For 10 crystals that contain nitrogen, the minimum direct gaps are given in the following table. The values were obtained from calculations with r2SCAN in GPAW. The structures were not relaxed in these calculations. They had already been relaxed with PBEsol. It should be kept in mind that the mean atomic mass follows from the formula and is not a result of the calculations.

| crystal | mean atomic mass (u) | minimum direct gap (eV) |
|---|---|---|
| Si3N4 (P6_3/m) | 20.04 | 5.239 |
| AlN (zinc blende) | 20.49 | 4.881 |
| Sc2AlN3 (I-4m2) | 26.49 | 2.797 |
| Sc2AlN3 (P-3m1) | 26.49 | 2.303 |
| YGa4InN6 (Cm) | 47.22 | 1.730 |
| Al2GaInN4 (P3m1) | 36.82 | 1.523 |
| ScIn3N4 (Pm-3m) | 55.68 | 1.292 |
| Al2GaP2N (Imm2) | 33.27 | 1.215 |
| GaInN2 (R3m) | 53.14 | 0.559 |
| YSc5N6 (P2/m) | 33.14 | 0.331 |

The smallest minimum direct gap in this set, 0.331 eV, belongs to YSc5N6, and the largest minimum direct gap, 5.239 eV, belongs to Si3N4. In general, the mean atomic mass tends to be lower where the minimum direct gap is larger. This is a tendency, not a strict rule. Not all crystals follow the trend, as YGa4InN6 and YSc5N6 show. The minimum direct gap is larger for YGa4InN6 (1.730 eV versus 0.331 eV), but the mean atomic mass of YGa4InN6, 47.22 u, is higher than that of YSc5N6, 33.14 u. When the mean minimum direct gap is taken separately, 1.257 eV is obtained for the 4 crystals that contain gallium and 2.807 eV for the others.